# Crystals of two elements, formation energy, density, Young's modulus and elastic constant C44

Calculated values of the formation energy, density, Young's modulus and elastic constant C44 follow for 16 crystals of two elements. The method is PET-OMAD-S, and the program is UPET.

| crystal | structure | formation energy (eV/atom) | density (g/cm³) | Young's modulus (GPa) | C44 (GPa) |
|---|---|---|---|---|---|
| AlP | wurtzite | -0.56 | 2.349 | 104 | 33 |
| Si9C | R3m | 0.17 | 2.444 | 135 | 48 |
| CsI | rock salt | -1.67 | 3.883 | 10 | 2 |
| LiZn | Fd-3m | -0.20 | 4.329 | 69 | 48 |
| CdSe | wurtzite | -0.57 | 5.644 | 39 | 12 |
| Te3Se5 | Pm-3m | 0.05 | 6.449 | 54 | 10 |
| TiCu | CsCl type | -0.04 | 6.612 | 57 | 64 |
| ZrN | rock salt | -1.97 | 7.418 | 339 | 96 |
| Y5Bi3 | P6_3/mcm | -0.81 | 7.923 | 85 | 30 |
| LiPb | CsCl type | -0.30 | 8.231 | 35 | 13 |
| ZrMo2 | cubic Laves | -0.12 | 8.809 | 110 | 42 |
| PtSn2 | fluorite | -0.48 | 10.710 | 41 | 10 |
| Ta5C6 | P6_3/mcm | -0.22 | 12.662 | 373 | 150 |
| Ta3Nb | Fm-3m | 0.00 | 14.957 | 66 | 24 |
| WB | I4_1/amd | -0.41 | 15.713 | 453 | 201 |
| AlPt3 | I4/mcm | -0.71 | 17.513 | 231 | 106 |

In the table, WB has the highest Young's modulus, at 453 GPa, and CsI has the lowest Young's modulus, at 10 GPa. A higher elastic constant C44 generally goes with a higher Young's modulus. Compare TiCu with AlP: the elastic constant C44 is 64 GPa and 33 GPa, so TiCu has the higher elastic constant C44. The Young's modulus of TiCu (57 GPa) is nevertheless lower than that of AlP (104 GPa).